## Maximum atomic spin moment and gap between filled and empty levels for point defects in crystals that contain sodium

This table holds calculated maximum atomic spin moment and gap between filled and empty levels for 18 point defects in crystals that contain sodium. The calculations used HSE06 as implemented in VASP. All structures had been relaxed with PBE prior to the calculations.

```
crystal     crystal structure                                                                                         defect  max. spin moment of an atom (μB)  gap between filled and empty levels (eV)
K2NaCl3                 P-3m1  Cl vacancy (next to 3 K and 3 Na), −1.2% biaxial strain in the (0001) plane, cell of 23 atoms                             0.011                                      0.47
K2NaInP2                 C2/c                                                                     Mg-doped, cell of 24 atoms                             0.079                                      0.00
Cs2Na2PBr                P4mm                                                                                         25% Pb                             0.126                                      0.69
Na2LiGaAs2               Cmce                                                                     Si-doped, cell of 24 atoms                             0.166                                      0.38
NaBiTe2                  R-3m                                                                     Sn-doped, cell of 28 atoms                             0.175                                      0.21
Na3LiI4                 P-43m                                                              Cu interstitial, cell of 33 atoms                             0.207                                      0.65
NaLiCl2O8                Amm2                                                                     Se-doped, cell of 24 atoms                             0.246                                      0.51
Na3BrO                  Pm-3m                                                                     Te-doped, cell of 40 atoms                             0.250                                      0.37
NaS                  P6_3/mmc                                                                      P-doped, cell of 32 atoms                             0.288                                      0.00
KNaLi2Se2                P4mm                                                   25% P, +1% biaxial strain in the (001) plane                             0.331                                      0.00
Na6CdCl8                Fm-3m                                                              Na interstitial, cell of 31 atoms                             0.374                                      0.68
NaLiS2                   P3m1                                               S-on-Li antisite (site 2 of 4), cell of 48 atoms                             0.386                                      0.21
Na3BN2                 P2_1/c                                                                     Hg-doped, cell of 24 atoms                             0.433                                      1.34
RbNaHI                   P4mm                                                                                       12.5% Te                             0.436                                      0.97
Na2TaNbO6                  C2                                                                                         25% Hg                             0.447                                      1.19
NaCuO2                   C2/m                                                                                        16.7% F                             0.482                                      0.34
Na4BrCl3                 Immm                                             16.7% Se, −0.75% biaxial strain in the (100) plane                             0.510                                      1.31
NaNbO3                    R3c                                                                                        16.7% N                             0.616                                      0.00
```

Although Cs2Na2PBr with 25% Pb and the Na interstitial in Na6CdCl8 are close in gap between filled and empty levels (0.69 eV and 0.68 eV), the maximum atomic spin moment of Cs2Na2PBr with 25% Pb is 0.126 μB and that of the Na interstitial in Na6CdCl8 is 0.374 μB. The gap between filled and empty levels and the maximum atomic spin moment show no consistent connection here. Of the listed crystals, 3 contain potassium. Their mean gap between filled and empty levels is 0.16 eV, against 0.59 eV for the remainder.